We calculate the Poisson's ratio, Debye temperature and longitudinal speed of sound of 16 crystals of space group Cmcm with PET-OMat-S, running UPET 0.3.1, and collect the results in this table. The mean atomic mass column needs only the formula of each crystal, not a calculation.

| crystal | Poisson's ratio | elastic Debye temperature (K) | longitudinal speed of sound (km/s) | mean atomic mass (u) |
|---|---|---|---|---|
| Fe3B | 0.24 | 572.41 | 6.338 | 45 |
| CuAgAu2Sn2 | 0.39 | 165.77 | 3.167 | 134 |
| NaMgVO4 | 0.28 | 524.84 | 6.671 | 23 |
| Si3Ge | 0.21 | 511.61 | 7.103 | 39 |
| LaSi6 | 0.29 | 403.67 | 5.913 | 44 |
| ScZnAu | 0.34 | 243.79 | 3.928 | 102 |
| NiHS2 | 0.35 | 366.67 | 5.519 | 31 |
| Li2In | 0.20 | 292.11 | 3.838 | 43 |
| TaFeO4 | 0.27 | 371.81 | 4.784 | 50 |
| CrHSe2 | 0.32 | 269.73 | 4.223 | 53 |
| Al2Ru | 0.27 | 515.51 | 6.718 | 52 |
| CoRu | 0.27 | 484.10 | 5.982 | 80 |
| HgPdSi2 | 0.45 | 136.36 | 3.431 | 91 |
| NiMoO4 | 0.24 | 415.20 | 5.098 | 36 |
| ScZnCu | 0.31 | 332.32 | 4.871 | 58 |
| BaCu2S3 | 0.38 | 187.49 | 3.491 | 60 |

The table's highest longitudinal speed of sound belongs to Si3Ge (7.103 km/s), its lowest to CuAgAu2Sn2 (3.167 km/s). The data show a tendency for the Debye temperature to follow the longitudinal speed of sound, so crystals with a higher longitudinal speed of sound mostly show a higher Debye temperature. The tendency does not hold for Si3Ge and Fe3B. Although Si3Ge has a higher longitudinal speed of sound (7.103 km/s, against 6.338 km/s for Fe3B), its Debye temperature of 511.61 K is lower than the 572.41 K of Fe3B. The 3 crystals that contain copper have a mean longitudinal speed of sound of 3.843 km/s. The others average 5.350 km/s.